## Crystals that contain magnesium compared by volume per atom, density and band gap

We use SIESTA 5.4.2 to calculate, with AM05, the volume per atom, density and band gap of 13 crystals that contain magnesium. The table collects the results. The column of mean atomic mass needs no calculation. We read it off the formula.

```
crystal     structure  mean atomic mass (u)  volume per atom (Å³)  density (g/cm³)  band gap (eV)
MgHgSe2           R3m                    96                28.209             5.63            0.4
Mg3CdSe2S2       Cmm2                    51                25.364             3.33            2.3
Mg4GePb        P4/mmm                    63                24.422             4.27            0.0
MgTiS3             P1                    34                19.808             2.82            0.2
Mg3Cu2P2S      P4/mmm                    37                15.942             3.83            0.0
MgHfBi2O6          R3                    72                13.532             8.80            2.9
MgZnO2          P-4m2                    30                11.998             4.21            2.0
MgZnO2         Pmn2_1                    30                11.971             4.22            2.0
MgZn2O3          C222                    34                11.967             4.70            1.6
MgZn3O4         I-42m                    36                11.942             4.94            1.4
Mg4ZnSnO6       P-3m1                    31                10.569             4.94            0.7
MgCu2O3          Pmmn                    33                 9.919             5.56            0.0
Mg3ZnO4          Cmmm                    25                 9.595             4.38            3.3
```

The volume per atom and the mean atomic mass mostly go up together in this table. Compare MgZnO2 (P-4m2) and MgZn3O4. The volume per atom of MgZnO2 (P-4m2) is larger, 11.998 Å³ against 11.942 Å³, but its mean atomic mass is lower: 30 u against 36 u. We find a further counterexample in MgZnO2 (Pmn2_1) and MgCu2O3. The volume per atom of MgZnO2 (Pmn2_1) is larger (11.971 Å³ compared with 9.919 Å³), but the mean atomic mass of MgZnO2 (Pmn2_1) is lower than that of MgCu2O3, at 30 u against 33 u. As a rule, AM05 underestimates band gaps compared with measurement. These calculations do not show which of the crystals can actually be made, and some are known only on paper.